Crystals that contain silicon: mean nearest-neighbour distance and effective electron mass

Below are the mean nearest-neighbour distance and effective electron mass of 9 crystals that contain silicon. They come from PBE+D3(BJ) calculations in CP2K 2026.2. The column for mean atomic mass is derived from the formula rather than calculated.

```json
[
  {"crystal": "SiSn3O8", "structure": "Cmmm", "mean nearest-neighbour distance (Å)": 1.92, "mean atomic mass (u)": 43, "electron mass (mₑ)": 0.177},
  {"crystal": "Zn2SiSnN4", "structure": "Pc", "mean nearest-neighbour distance (Å)": 1.86, "mean atomic mass (u)": 42, "electron mass (mₑ)": 0.205},
  {"crystal": "SiC", "structure": "zinc blende", "mean nearest-neighbour distance (Å)": 1.88, "mean atomic mass (u)": 20, "electron mass (mₑ)": 0.281},
  {"crystal": "Si2SnC", "structure": "Pmn2_1", "mean nearest-neighbour distance (Å)": 2.07, "mean atomic mass (u)": 47, "electron mass (mₑ)": 0.318},
  {"crystal": "Si4GeSnC2", "structure": "Pm", "mean nearest-neighbour distance (Å)": 2.05, "mean atomic mass (u)": 41, "electron mass (mₑ)": 0.328},
  {"crystal": "SiC", "structure": "P6_3/mmc", "mean nearest-neighbour distance (Å)": 1.78, "mean atomic mass (u)": 20, "electron mass (mₑ)": 0.415},
  {"crystal": "SiO2", "structure": "rutile", "mean nearest-neighbour distance (Å)": 1.77, "mean atomic mass (u)": 20, "electron mass (mₑ)": 0.475},
  {"crystal": "SiO2", "structure": "P3_221", "mean nearest-neighbour distance (Å)": 1.62, "mean atomic mass (u)": 20, "electron mass (mₑ)": 0.494},
  {"crystal": "SnSiO4", "structure": "I-4", "mean nearest-neighbour distance (Å)": 1.69, "mean atomic mass (u)": 35, "electron mass (mₑ)": 0.606}
]
```

Si2SnC has the largest mean nearest-neighbour distance, 2.07 Å. SiO2 (P3_221) has the smallest mean nearest-neighbour distance, 1.62 Å. A trend links the two properties. When the mean nearest-neighbour distance is larger, the effective electron mass is usually smaller. An exception is Si4GeSnC2. Its mean nearest-neighbour distance of 2.05 Å is larger than the 1.86 Å of Zn2SiSnN4. Its effective electron mass of 0.328 mₑ is larger than the 0.205 mₑ of Zn2SiSnN4.